For 11 crystals that contain oxygen, we worked out the elastic constant C33, transverse speed of sound and Poisson's ratio. The method was SevenNet-0, and the program was SevenNet 0.13.0. The table shows the values.

```
crystal,structure,C33 (GPa),transverse speed of sound (km/s),Poisson's ratio
AlCuO2,P3m1,144.8,2.4,0.4014
MgZn4O5,I-4m2,147.5,2.8,0.3612
TiNb2O6,P-3m1,274.6,3.4,0.3458
Ga6BiPO14,R3m,150.4,2.7,0.3390
LuSc2AlO6,P-6m2,276.0,3.6,0.3207
BaAlGaH2O3,P-62c,101.4,2.7,0.3187
TiO2,P4_2/mnm,439.1,4.7,0.3036
AlInO3,R3,222.6,3.6,0.2801
KLaHf2O6,P4/mmm,340.8,3.4,0.2783
CaSnSO2,P4/mmm,165.2,3.6,0.2712
Sr2HfSnO6,P4/m,308.7,3.5,0.2567
```

Of all the crystals, TiO2 has the highest elastic constant C33 (439.1 GPa). BaAlGaH2O3 has the lowest elastic constant C33 (101.4 GPa). The elastic constant C33 and the transverse speed of sound tend to rise together. A crystal with a higher elastic constant C33 usually has a higher transverse speed of sound too. KLaHf2O6 and AlInO3 go against this trend. The elastic constant C33 of KLaHf2O6 is higher (340.8 GPa against 222.6 GPa). But its transverse speed of sound is lower (3.4 km/s against 3.6 km/s).